The table below lists the electron mean free path at 300 K, formation energy and Poisson's ratio of 6 crystals of space group P6_3/mmc, all calculated with PBEsol in the unnamed plane-wave code.

| crystal | electron mean free path at 300 K (nm) | formation energy (eV/atom) | Poisson's ratio |
|---|---|---|---|
| ZrHfN2 | 23 | -1.9409 | 0.2166 |
| Cu3Sn | 15 | -0.0228 | 0.3387 |
| Hf2AlN | 9 | -1.1656 | 0.2158 |
| Ti2InGe | 5 | -0.2657 | 0.2890 |
| V2SnC | 5 | -0.4388 | 0.2647 |
| Ti3AlN2 | 4 | -1.5059 | 0.2133 |

As a general trend, a crystal with a higher formation energy tends to have a higher Poisson's ratio too. Compare Hf2AlN with ZrHfN2. The formation energy is -1.1656 eV/atom for Hf2AlN and -1.9409 eV/atom for ZrHfN2, so Hf2AlN has the higher formation energy, but its Poisson's ratio is lower: 0.2158 against 0.2166.